In the table below are the electron affinity and minimum direct gap of 19 films with (11-20) faces. These values were not taken from elsewhere but calculated by us with r2SCAN+D3(BJ) in VASP. All calculations start from structures that had previously been relaxed with r2SCAN.

```
crystal            crystal structure    film  electron affinity (eV)  minimum direct gap (eV)
CsSbF6(11-20)                    R-3   7.6 Å                   3.639                      6.4
Li2HCl(11-20)                   R-3m  15.0 Å                   1.416                      4.4
Mg3HgSe2S2(11-20)               P3m1   8.3 Å                   3.830                      2.4
Zn2TeSe(11-20)                  P3m1   8.4 Å                   3.371                      2.4
MgHgSe2(11-20)                   R3m   4.3 Å                   3.810                      2.3
AlInSbP(11-20)                   R3m   4.3 Å                   3.592                      2.1
Ca2PI(11-20)                    R-3m  17.2 Å                   2.236                      1.7
ZnCdHgTe3(11-20)                P3m1   9.0 Å                   3.871                      1.5
Ga3In2As4P(11-20)                R3m   8.2 Å                   3.849                      1.5
AlGa2As3(11-20)                 P3m1  10.0 Å                   4.229                      1.5
AlGaSbAs(11-20)                  R3m   8.3 Å                   4.019                      1.4
BaSrO2(11-20)                  P-6m2   9.1 Å                   0.871                      1.3
InAs(11-20)                 wurtzite  10.7 Å                   4.109                      1.1
Al2SbP(11-20)                   P3m1  18.4 Å                   3.828                      1.1
MgGeN2(11-20)                    R3m   9.6 Å                   3.947                      1.1
Hg2TeS(11-20)                    R3m   8.8 Å                   4.398                      1.0
In2SbAs(11-20)                   R3m   6.7 Å                   4.406                      0.8
InBSb2(11-20)                   P3m1   8.1 Å                   4.246                      0.7
Ga2InSbAs2(11-20)               P3m1   6.4 Å                   4.571                      0.7
```

Among these crystals, Ga2InSbAs2(11-20) has the largest electron affinity, at 4.571 eV, while BaSrO2(11-20) has the smallest, at 0.871 eV. In most cases, the crystals whose electron affinity is larger are those whose minimum direct gap is smaller.

Against this trend, Mg3HgSe2S2(11-20) combines a larger electron affinity than BaSrO2(11-20) (3.830 eV versus 0.871 eV) with a minimum direct gap that is larger (2.4 eV versus 1.3 eV). CsSbF6(11-20) and AlInSbP(11-20) have almost the same electron affinity (3.639 eV and 3.592 eV), yet their minimum direct gap differs clearly, at 6.4 eV and 2.1 eV.